## Table of shear modulus and bulk modulus for crystals of space group Pm that contain carbon

The 19 crystals of space group Pm that contain carbon in this table are compared by shear modulus and bulk modulus. The calculations used PET-OMat-S and were run in UPET. The mean atomic masses are determined by the formulas, not by the calculations.

| crystal | mean atomic mass (u) | shear modulus (GPa) | bulk modulus (GPa) |
|---|---|---|---|
| Ta2NbCN2 | 82.47 | 161 | 284.01 |
| CrW3CN3 | 82.19 | 159 | 338.04 |
| HfTa2Mo3C6 | 75.03 | 143 | 293.08 |
| TaNbVCN2 | 60.80 | 137 | 264.10 |
| HfMoCN | 75.11 | 128 | 254.82 |
| Ta2Nb2V2C5N | 60.30 | 104 | 250.36 |
| TiNb5CrWC4 | 66.36 | 103 | 226.02 |
| ZrSi7Ge3C5 | 35.36 | 81 | 124.96 |
| Fe2Co2BC | 42.06 | 76 | 216.26 |
| VSiC2 | 25.76 | 73 | 192.38 |
| SiGe5SnC5 | 47.50 | 72 | 117.76 |
| TiSiC2 | 24.99 | 66 | 175.64 |
| HfSi3Ge2C2 | 54.00 | 64 | 116.79 |
| ZrSi3Ge2C2 | 43.10 | 63 | 114.85 |
| Si3Ge8C | 56.44 | 48 | 72.26 |
| GeSn3C2 | 75.46 | 46 | 77.22 |
| ScNi6C2S2 | 44.11 | 36 | 78.10 |
| Ti4GeSn2C | 64.19 | 26 | 7.96 |
| Si3Pb5C4 | 97.36 | 14 | 35.65 |

There is a general tendency for the shear modulus to be higher where the bulk modulus is higher. Compare VSiC2 (bulk modulus 192.38 GPa, shear modulus 73 GPa) with ZrSi7Ge3C5 (bulk modulus 124.96 GPa, shear modulus 81 GPa). The bulk modulus is higher for VSiC2, but the shear modulus is lower, contrary to the tendency. Likewise, ScNi6C2S2 has a higher bulk modulus than Si3Ge8C (78.10 GPa versus 72.26 GPa), while the shear modulus of ScNi6C2S2 is lower (36 GPa versus 48 GPa).